The table lists the formation energy, Young's modulus and Debye temperature of 10 crystals of space group Pmn2_1, calculated with PET-OMat-S in UPET 0.3.1. Unlike the other columns, the mean atomic mass was derived from the formula.

```
crystal,formation energy (eV/atom),mean atomic mass (u),Young's modulus (GPa),elastic Debye temperature (K)
NiAg2Sn,0.0429,98,53,184
NiRu5,0.0695,94,382,501
ZrHfC,-0.6463,94,235,410
W3MoN4,-0.2641,88,360,474
ZrIrSi2,-0.7277,85,150,331
MgAu2SiS4,-0.5538,72,20,145
ScNbRu2Si2,-0.7639,66,201,438
NiPdSi2,-0.4530,55,148,401
MgAg2SiS4,-0.6605,50,49,264
MgCu2SiS4,-0.7139,38,79,372
```

For most pairs of crystals in the table, the one with the higher Debye temperature also has the higher Young's modulus. One deviation concerns ScNbRu2Si2 and ZrHfC: with 438 K against 410 K, ScNbRu2Si2 has the higher Debye temperature, yet its Young's modulus, 201 GPa, is lower than the 235 GPa of ZrHfC. The series MgCu2SiS4 372 K, MgAg2SiS4 264 K, MgAu2SiS4 145 K differs only in one element, taken from successive periods of the same group. The Debye temperature decreases throughout.